**Gap between filled and empty levels and distance to the site's neighbours in gallium-doped crystals that contain phosphorus**

This table covers 14 gallium-doped crystals that contain phosphorus. Its columns hold the gap between filled and empty levels and distance to the site's neighbours, which we obtain from PBE calculations in VASP 6.6.1.

| crystal | crystal structure | defect | gap between filled and empty levels (eV) | mean distance to neighbours (Å) |
|---|---|---|---|---|
| Al5InP6 | Cm | Ga-doped, cell of 24 atoms | 1.669 | 2.39 |
| InP | zinc blende | Ga-doped, cell of 32 atoms | 0.482 | 2.42 |
| Al2PN | R3m | Ga-doped, cell of 28 atoms | 0.000 | 2.01 |
| SnPS3 | – | Ga-doped, sheet, cell of 30 atoms | 0.114 | 2.72 |
| Al3As2P | I-4m2 | Ga-doped, cell of 30 atoms | 1.481 | 2.48 |
| In2PN | P3m1 | Ga-doped, cell of 36 atoms | 0.000 | 2.21 |
| In4AsP3 | R3m | Ga-doped, cell of 32 atoms | 0.051 | 2.46 |
| Al4AsP3 | R3m | Ga-doped, cell of 32 atoms | 1.374 | 2.40 |
| In6PN5 | Cm | Ga-doped, cell of 36 atoms | 0.000 | 2.11 |
| BP | wurtzite | Ga-doped, cell of 36 atoms | 1.050 | 2.22 |
| MgGeP2 | I-42d | Ga-doped, cell of 32 atoms | 0.000 | 2.43 |
| AlP | zinc blende | Ga-doped, cell of 32 atoms | 1.634 | 2.39 |
| Zn2HgSn3P6 | P-4m2 | Ga-doped, cell of 24 atoms | 0.000 | 2.41 |
| Al2AsP | P-4m2 | Ga-doped, cell of 32 atoms | 1.270 | 2.44 |

For Ga-doped Al4AsP3 and Ga-doped Zn2HgSn3P6, the distance to the site's neighbours is almost equal at 2.40 Å and 2.41 Å, whereas the gap between filled and empty levels comes to 1.374 eV and 0.000 eV. Here the distance to the site's neighbours gives no clear guide to the gap between filled and empty levels. Splitting the table, we find a mean gap between filled and empty levels of 1.238 eV among the 6 crystals that contain aluminium and 0.212 eV among the remaining ones.